We calculated the work function and surface energy of 9 films that contain strontium with r2SCAN, using VASP. The results are summarized in the table.

```
crystal,crystal structure,film,work function (eV),surface energy (J/m²)
SrCu2O3(100),Cmmm,5.9 Å,4.00,1.0
SrSi2(001),P4_132,9.8 Å,3.55,0.9
SrSnP(110),P4/nmm,9.2 Å,3.50,0.4
SrHf5(110),P2/m,11.1 Å,2.87,1.3
SrCaSb(100),I4/mmm,12.1 Å,2.87,0.7
Ba2Sr7(0001),P-3m1,12.3 Å,2.54,0.4
Ba2Sr2P2O(100),I4/mmm,7.2 Å,2.53,0.9
SrHfB2C2(11-20),P-3m1,5.9 Å,2.35,1.1
SrCaN(110),P2/m,12.6 Å,2.19,0.6
```

There is no clear connection between the surface energy and the work function of these crystals. At 4.00 eV, the work function of SrCu2O3(100) is the largest in the set. At the other end is SrCaN(110), with 2.19 eV.